### Calculated maximum gap near the Fermi level and change in volume per atom of point defects in crystals that contain sulfur

All of the numbers in the following table come from calculations with PBE+D3(BJ), run in GPAW. They give the maximum gap near the Fermi level and change in volume per atom of 10 point defects in crystals that contain sulfur.

```
crystal,crystal structure,defect,max. gap near the Fermi level (eV),change in volume (%)
W2SeS3,P-3m1,5.56% F,0.49,-0.69
WS2,P6_3/mmc,"6.25% Br, +2.4% biaxial strain in the (0001) plane",0.49,0.76
ZrHfS4,P-3m1,"P-doped, +1.5% biaxial strain in the (0001) plane, cell of 24 atoms",0.31,-1.35
MoS2,P6_3/mmc,"6.25% As, +2% biaxial strain in the (0001) plane",0.23,-1.35
Ga3InSe2S2,P3m1,"Si-doped, cell of 32 atoms",0.69,-0.28
WMo3S8,Cm,4.17% Cl,0.69,0.01
WMoSe2S2,P3m1,"Ti-doped, cell of 24 atoms",0.41,0.23
WSeS,R3m,"Te-doped, cell of 36 atoms",0.84,2.25
PtSnS4,P2/m,"Nb-doped, cell of 24 atoms",0.35,-1.79
HfS2,CdI2 type,"Br-doped, −3% biaxial strain in the (0001) plane, cell of 27 atoms",0.65,1.22
```

The change in volume per atom and the maximum gap near the Fermi level generally go up together here: where the change in volume per atom is larger, the maximum gap near the Fermi level is usually larger too. We should not expect the rule to hold for every pair. For WS2 with 6.25% Br and Si-doped Ga3InSe2S2, the change in volume per atom values are 0.76 % and −0.28 %, so WS2 with 6.25% Br has the larger one, but the maximum gap near the Fermi level values are 0.49 eV and 0.69 eV, and the maximum gap near the Fermi level of WS2 with 6.25% Br is smaller. Of all the crystals listed, Te-doped WSeS has the largest maximum gap near the Fermi level (0.84 eV) and MoS2 with 6.25% As the smallest (0.23 eV).